For 6 crystals of space group Amm2 the band gap and effective hole mass were computed with TPSS, using VASP, and the results are listed below. Before these calculations, the structures had been relaxed with a different method, PBE. Unlike the other columns, the mean atomic mass does not depend on the calculations. It is given by the formula.

```json
[
  {"crystal": "ScNb2AlPb4O12", "band gap (eV)": 2.37, "hole mass (mₑ)": 0.51, "mean atomic mass (u)": 63.93},
  {"crystal": "SrTi2SnO6", "band gap (eV)": 1.86, "hole mass (mₑ)": 1.53, "mean atomic mass (u)": 39.81},
  {"crystal": "TaNbV2O10", "band gap (eV)": 1.58, "hole mass (mₑ)": 1.79, "mean atomic mass (u)": 38.27},
  {"crystal": "TaSbO5", "band gap (eV)": 1.17, "hole mass (mₑ)": 2.00, "mean atomic mass (u)": 54.67},
  {"crystal": "ZrHf2MoO8", "band gap (eV)": 0.99, "hole mass (mₑ)": 1.76, "mean atomic mass (u)": 56.01},
  {"crystal": "Ba3ZrSnPbO9", "band gap (eV)": 0.91, "hole mass (mₑ)": 1.23, "mean atomic mass (u)": 64.87}
]
```

Looking at the effective hole mass, the range runs from 0.51 mₑ for ScNb2AlPb4O12 up to 2.00 mₑ for TaSbO5. If you compare effective hole masses and mean atomic masses, the crystals with the larger effective hole masses mostly have the lower mean atomic masses.

An example that does not fit is TaSbO5 against SrTi2SnO6: 2.00 mₑ against 1.53 mₑ in effective hole mass, but 54.67 u against 39.81 u in mean atomic mass, so the mean atomic mass of TaSbO5 is higher. TaNbV2O10 and ZrHf2MoO8 have nearly the same effective hole mass (1.79 mₑ and 1.76 mₑ), but their mean atomic masses differ clearly, at 38.27 u and 56.01 u.